Calculations with PET-OMAD-S in UPET gave the formation energy and bulk modulus of 9 crystals that contain scandium, which are listed here.

| crystal | formation energy (eV/atom) | bulk modulus (GPa) |
|---|---|---|
| Sc7InN8 (Cmmm) | -1.80 | 196.89 |
| Sc2AlN3 (Cmc2_1) | -1.72 | 163.94 |
| LaSc2AlN4 (P2/m) | -1.35 | 157.89 |
| ScAlInN3 (Cc) | -1.08 | 153.91 |
| Sc3Si2Cl (P-3m1) | -0.91 | 60.65 |
| YScIn2N4 (R-3m) | -0.89 | 175.87 |
| Sc6InB2Sb (P4/mmm) | -0.58 | 81.52 |
| Y3ScCu4 (Im-3m) | -0.22 | 76.34 |
| ScAl2InSb4 (Pmm2) | -0.14 | 46.88 |

Sc7InN8 shows the highest bulk modulus, 196.89 GPa, while ScAl2InSb4 shows the lowest bulk modulus, 46.88 GPa. Crystals with a higher formation energy tend to have a lower bulk modulus. The tendency does not hold for YScIn2N4 and LaSc2AlN4. The formation energy of YScIn2N4 is higher, -0.89 eV/atom against -1.35 eV/atom, but its bulk modulus, 175.87 GPa, is higher than that of LaSc2AlN4, 157.89 GPa. Likewise, Sc6InB2Sb has a higher formation energy than Sc3Si2Cl (-0.58 eV/atom and -0.91 eV/atom, respectively), while the bulk modulus of Sc6InB2Sb (81.52 GPa) is higher than that of Sc3Si2Cl (60.65 GPa). The 5 crystals that contain nitrogen have a mean bulk modulus of 169.70 GPa, the others one of 66.35 GPa.

Some of these crystals exist only on paper, and calculations of this type do not tell whether all of them can be made.